Here are density of states near the Fermi level and work function for 11 sheets that contain selenium. The calculations used optB88-vdW and were carried out in CP2K. The crystal structures were relaxed with PBE+D3(BJ) before these calculations.

\begin{tabular}{lrrr}
\hline
crystal & form & DOS within 0.2 eV of the Fermi level (states/eV per atom) & work function (eV) \\
\hline
Ta2PdSe6 & 2 layers & 0.134 & 5.149 \\
YNbSe4 & single layer & 0.158 & 5.959 \\
Ta2PdSe5 & 2 layers & 0.190 & 5.186 \\
Zr3TaSe8 & 2 layers & 0.306 & 5.321 \\
ZrHfTaSe6 & 2 layers & 0.317 & 5.147 \\
HfTaSe4 & single layer & 0.388 & 4.953 \\
ReWSe4 & 2 layers & 0.400 & 4.265 \\
ReMoSe4 & single layer & 0.428 & 4.378 \\
TaMoSe4 & 2 layers & 0.584 & 5.593 \\
TaSe2 & 3 layers & 0.817 & 5.609 \\
NbSe2 & 4 layers & 0.882 & 5.814 \\
\hline
\end{tabular}

No clear trend links work function and density of states near the Fermi level in these data.